Crystals that contain antimony: mean nearest-neighbour distance, maximum zone-centre phonon frequency without LO shift and Fermi velocity

The following table contains the mean nearest-neighbour distance, maximum zone-centre phonon frequency without LO shift and Fermi velocity of 8 crystals that contain antimony. All values are calculated, using PBEsol in the unnamed code.

```
crystal      structure  mean nearest-neighbour distance (Å)  max. phonon at Γ, no LO shift (cm⁻¹)  mean Fermi velocity (×10⁵ m/s)
InBSb2            P3m1                                2.425                                506.46                             4.9
Cu2AgSb          P-6m2                                2.535                                256.79                             8.5
TiNiSb    half-Heusler                                2.543                                228.00                             2.3
GeSbCl            P3m1                                2.777                                208.74                             4.5
InAgAuSb          P3m1                                2.793                                177.57                             9.7
GaAlSb2           C222                                2.807                                256.76                            10.4
Zn2SbI           P-6m2                                2.824                                141.71                             6.9
LaPtSb           P-6m2                                2.863                                189.65                             3.8
```

The highest maximum zone-centre phonon frequency without LO shift in the table belongs to InBSb2, at 506.46 cm⁻¹. The lowest belongs to Zn2SbI, at 141.71 cm⁻¹. A higher maximum zone-centre phonon frequency without LO shift generally goes together with a smaller mean nearest-neighbour distance in this table. The tendency does not hold for GaAlSb2 and GeSbCl. Although the maximum zone-centre phonon frequency without LO shift of GaAlSb2 is higher (256.76 cm⁻¹, compared with 208.74 cm⁻¹), its mean nearest-neighbour distance of 2.807 Å is larger than the 2.777 Å of GeSbCl.